Calculated formation energies of crystals that contain hafnium

We calculated the formation energies of 7 crystals that contain hafnium with rev-vdW-DF2, using Quantum ESPRESSO 7.5, and list them in the following table. The mean atomic mass was obtained from the formula of each crystal, not calculated.

| crystal | structure | mean atomic mass (u) | formation energy (eV/atom) |
|---|---|---|---|
| HfCl3 | R-3 | 71.21 | -1.82 |
| HfWTe2Se2 | P-6m2 | 129.25 | -0.49 |
| HfCl3 | C2/m | 71.21 | -1.83 |
| HfPtSe4 | P-3m1 | 114.91 | -0.86 |
| ZrHfBr4Cl2 | C2/m | 82.53 | -1.72 |
| Hf2TeSe2S | P3m1 | 112.43 | -1.12 |
| HfSn2Se3S3 | P3m1 | 83.22 | -0.75 |

The highest formation energy in the table belongs to HfWTe2Se2 (-0.49 eV/atom), the lowest formation energy to HfCl3 (C2/m) (-1.83 eV/atom). The formation energy is usually higher where the mean atomic mass is higher. The trend does not hold for HfPtSe4 and HfSn2Se3S3, among others: HfPtSe4 has the higher mean atomic mass of the two (114.91 u against 83.22 u) but a lower formation energy (-0.86 eV/atom against -0.75 eV/atom). ZrHfBr4Cl2 and HfSn2Se3S3 nearly match in mean atomic mass (82.53 u, 83.22 u) but not in formation energy (-1.72 eV/atom, -0.75 eV/atom).